Using SevenNet 0.13.0 with SevenNet-l3i5, the longitudinal speed of sound and bulk modulus were calculated for each of 9 crystals that contain oxygen, and the table records the results.

<table>
<tr><th>crystal</th><th>structure</th><th>longitudinal speed of sound (km/s)</th><th>bulk modulus (GPa)</th></tr>
<tr><td>LaScBe2O5</td><td>Cc</td><td>5.98</td><td>93</td></tr>
<tr><td>Mg4VO5</td><td>I4/m</td><td>8.09</td><td>137</td></tr>
<tr><td>GeSnO4</td><td>P-42_1m</td><td>7.09</td><td>184</td></tr>
<tr><td>ZnCdO2</td><td>P-4m2</td><td>4.99</td><td>114</td></tr>
<tr><td>AlGaPbO4</td><td>Cc</td><td>4.25</td><td>60</td></tr>
<tr><td>LiTa2AgO6</td><td>R32</td><td>5.44</td><td>144</td></tr>
<tr><td>NbAlO4</td><td>P2_1/c</td><td>8.78</td><td>252</td></tr>
<tr><td>BaSr2HfTi2O9</td><td>P-3m1</td><td>6.84</td><td>162</td></tr>
<tr><td>ZrNiO3</td><td>R3c</td><td>6.64</td><td>163</td></tr>
</table>

On the whole, the bulk modulus was higher where the longitudinal speed of sound was higher. Comparing Mg4VO5 with ZrNiO3 gave a counterexample. The longitudinal speed of sound of Mg4VO5, 8.09 km/s, was higher than that of ZrNiO3, 6.64 km/s, whereas its bulk modulus, 137 GPa, was lower than the 163 GPa found for ZrNiO3. Of all entries, NbAlO4 had the highest bulk modulus (252 GPa) and AlGaPbO4 the lowest bulk modulus (60 GPa). Calculations of this kind did not show whether all of these crystals can be made, and some of them exist only on paper.